Calculations with PBE in SIESTA supply the band gap, lattice parameter a and density of 8 crystals with the cubic perovskite structure that contain fluorine, and the table collects the results. Mean atomic mass is included for comparison, but it comes from the formula and not from the calculations.

```
crystal	band gap (eV)	mean atomic mass (u)	a (Å)	density (g/cm³)
KMgF3	6.83	24.1	4.07	3.0
CsNaF3	0.00	42.6	4.53	3.8
CsMgF3	6.58	42.8	4.26	4.6
CsCaF3	6.93	46.0	4.57	4.0
CsMnF3	3.36	49.0	4.35	5.0
CsSrF3	6.22	55.5	4.81	4.1
CsCdF3	3.31	60.5	4.55	5.3
CsPbF3	2.96	79.4	4.90	5.6
```

The density ranges from 3.0 g/cm³ for KMgF3 up to 5.6 g/cm³ for CsPbF3, so these two crystals mark the lowest and the highest density in the table. On the whole, the mean atomic mass and the density rise together: where the mean atomic mass is higher, the density is mostly higher too, with some exceptions. Compare CsCaF3 with CsMgF3: CsCaF3 has the higher mean atomic mass, 46.0 u against 42.8 u, while its density of 4.0 g/cm³ is lower than the 4.6 g/cm³ of CsMgF3. Density is the mean atomic mass divided by the volume per atom, and this explains why CsCaF3 is less dense than CsMgF3 despite its heavier atoms. Those atoms take up more room, 19.1 Å³ as opposed to 15.5 Å³, and the larger volume outweighs the higher mass. The sequence CsMgF3 4.6 g/cm³, CsCaF3 4.0 g/cm³, CsSrF3 4.1 g/cm³ replaces a single element by the next one down its group, but the density does not change in one direction all the way.